The table holds calculated density of states near the Fermi level, density and mean nearest-neighbour distance. It covers 11 crystals of space group C222. The calculations used r2SCAN in VASP. The mass column needs no calculation. The formula fixes it.

| crystal | mean atomic mass (u) | DOS within 0.2 eV of the Fermi level (states/eV per atom) | density (g/cm³) | mean nearest-neighbour distance (Å) |
|---|---|---|---|---|
| AuSn2Bi2 | 170 | 0.513 | 10.110 | 2.9528 |
| Ta2WSi6 | 79 | 0.251 | 9.368 | 2.5474 |
| HfTa2Si6 | 79 | 0.197 | 8.785 | 2.5874 |
| Ta2MoSi6 | 70 | 0.269 | 8.211 | 2.5497 |
| AgAuSn8 | 125 | 0.428 | 8.127 | 2.8977 |
| CoAgSn8 | 112 | 0.370 | 7.775 | 2.6960 |
| ZrTa2Si6 | 69 | 0.210 | 7.612 | 2.5884 |
| TiTa2Si6 | 64 | 0.224 | 7.474 | 2.5578 |
| Si5Pb3 | 95 | 0.430 | 7.128 | 2.6308 |
| Ta2NbAl6 | 69 | 0.636 | 6.840 | 2.7085 |
| Ti2TaAl6 | 49 | 0.992 | 4.873 | 2.7073 |

As a rule, the density of states near the Fermi level is higher where the mean nearest-neighbour distance is larger. The rule is not strict. Not every pair fits. For HfTa2Si6 the mean nearest-neighbour distance is 2.5874 Å and the density of states near the Fermi level is 0.197 states/eV per atom. For Ta2WSi6 they are 2.5474 Å and 0.251 states/eV per atom. The density of states near the Fermi level of HfTa2Si6 is lower, although its mean nearest-neighbour distance is larger.